The table below lists the work function, density of states near the Fermi level and surface energy of 13 films with (110) faces that contain gold, all calculated with PBEsol in GPAW.

| crystal | crystal structure | film | work function (eV) | DOS within 0.2 eV of the Fermi level (states/eV per atom) | surface energy (J/m²) |
|---|---|---|---|---|---|
| CoAuSb4(110) | P2/m | 9.5 Å | 4.55 | 0.4 | 0.7 |
| InAgAu(110) | half-Heusler | 4.5 Å | 4.53 | 0.4 | 0.8 |
| Ni2AuBi(110) | Heusler | 8.9 Å | 4.54 | 0.8 | 0.8 |
| AlGaAu(110) | P4mm | 12.9 Å | 4.66 | 0.3 | 0.8 |
| MgAu(110) | CsCl type | 18.4 Å | 4.19 | 0.3 | 1.0 |
| Au(110) | bcc | 11.5 Å | 5.17 | 0.3 | 1.0 |
| Ag5Au4(110) | I4/mmm | 18.3 Å | 4.84 | 0.3 | 1.1 |
| MnAu2(110) | I4/mmm | 7.1 Å | 4.82 | 0.5 | 1.2 |
| GaCoAgAu(110) | P4mm | 4.1 Å | 4.70 | 1.0 | 1.3 |
| Ni2AuSn(110) | Heusler | 6.5 Å | 4.91 | 0.6 | 1.3 |
| CuAu3(110) | P4/mmm | 8.1 Å | 5.09 | 0.3 | 1.3 |
| TiAu2(110) | I4/mmm | 7.2 Å | 4.77 | 0.9 | 1.4 |
| AuPt(110) | P4/mmm | 11.9 Å | 5.60 | 0.9 | 1.7 |

The surface energy is highest for AuPt(110), at 1.7 J/m², and lowest for CoAuSb4(110), at 0.7 J/m². On the whole, the work function rises along with the surface energy: where the surface energy is higher, the work function is usually larger too. Not every pair follows the trend. Compare TiAu2(110) and Au(110): the surface energy is 1.4 J/m² for TiAu2(110) and 1.0 J/m² for Au(110), while the work function is 4.77 eV and 5.17 eV, so here the work function is smaller for the crystal whose surface energy is higher. Likewise, the work function of MgAu(110), 4.19 eV, is smaller than that of CoAuSb4(110), 4.55 eV, even though the surface energy of MgAu(110) is higher (1.0 J/m² versus 0.7 J/m²).